# The work function, surface energy and density of states near the Fermi level of films with (0001) faces

Calculations with PBE in VASP 6.6.1 yield the work function, surface energy and density of states near the Fermi level of the 9 films with (0001) faces in the table.

<table>
<tr><th>crystal</th><th>crystal structure</th><th>film</th><th>work function (eV)</th><th>surface energy (J/m²)</th><th>DOS within 0.2 eV of the Fermi level (states/eV per atom)</th></tr>
<tr><td>Mg3Au(0001)</td><td>P6_3/mmc</td><td>4.3 Å</td><td>3.0</td><td>0.817</td><td>0.37</td></tr>
<tr><td>Lu(0001)</td><td>hcp</td><td>21.9 Å</td><td>3.4</td><td>1.163</td><td>2.06</td></tr>
<tr><td>NbMo2(0001)</td><td>CdI2 type</td><td>5.6 Å</td><td>3.8</td><td>3.068</td><td>1.26</td></tr>
<tr><td>NbW4(0001)</td><td>R-3m</td><td>9.3 Å</td><td>4.2</td><td>3.345</td><td>0.79</td></tr>
<tr><td>Ti(0001)</td><td>hcp</td><td>4.6 Å</td><td>4.2</td><td>1.851</td><td>2.07</td></tr>
<tr><td>Ag(0001)</td><td>P6_3/mmc</td><td>11.9 Å</td><td>4.5</td><td>0.705</td><td>0.29</td></tr>
<tr><td>Tc(0001)</td><td>hcp</td><td>4.4 Å</td><td>4.6</td><td>2.236</td><td>1.13</td></tr>
<tr><td>Re(0001)</td><td>P6_3/mmc</td><td>15.7 Å</td><td>5.1</td><td>2.673</td><td>0.65</td></tr>
<tr><td>Pd(0001)</td><td>hcp</td><td>18.5 Å</td><td>5.3</td><td>1.247</td><td>2.42</td></tr>
</table>

Across these crystals, the surface energy gives no clear indication of the density of states near the Fermi level. The surface energy of NbW4(0001), 3.345 J/m², is the highest in the table, and that of Ag(0001), 0.705 J/m², is the lowest.